Mean nearest-neighbour distance and density of crystals that contain titanium

For 9 crystals that contain titanium, mean nearest-neighbour distance and density were calculated with PBE, using VASP. The results are collected below. The mean atomic mass is not a calculated result. It follows from the chemical formula.

```
crystal             mean atomic mass (u)  mean nearest-neighbour distance (Å)  density (g/cm³)
Ti5NbC3N3 (P3m1)                   34.19                               2.1500              5.6
TiSi2O6 (C2/c)                     22.23                               1.6587              3.1
ZrHf2Ti3H6 (Pm)                    49.82                               1.9179              7.3
Hf2TiN2 (R3m)                      86.57                               2.2198             11.0
TiWC2 (P-6m2)                      63.93                               2.0853              8.8
Ti2SiPb (Pmn2_1)                   82.75                               2.5956              7.3
TiZn2SiO6 (P4/mmm)                 30.27                               1.9505              5.0
Ti3InN (Pm-3m)                     54.49                               2.2744              6.1
TiW7 (Pm-3)                       166.84                               2.6103             16.9
```

At 2.6103 Å, the mean nearest-neighbour distance of TiW7 is the largest in the table. At 1.6587 Å, that of TiSi2O6 is the smallest. For most crystals, the larger the mean nearest-neighbour distance, the higher the mean atomic mass. The trend does not always hold. Ti5NbC3N3 has a larger mean nearest-neighbour distance than ZrHf2Ti3H6 (2.1500 Å against 1.9179 Å), yet its mean atomic mass is lower: 34.19 u compared with 49.82 u. Ti2SiPb and TiW7 have nearly the same mean nearest-neighbour distance (2.5956 Å and 2.6103 Å) but clearly different mean atomic masses (82.75 u and 166.84 u).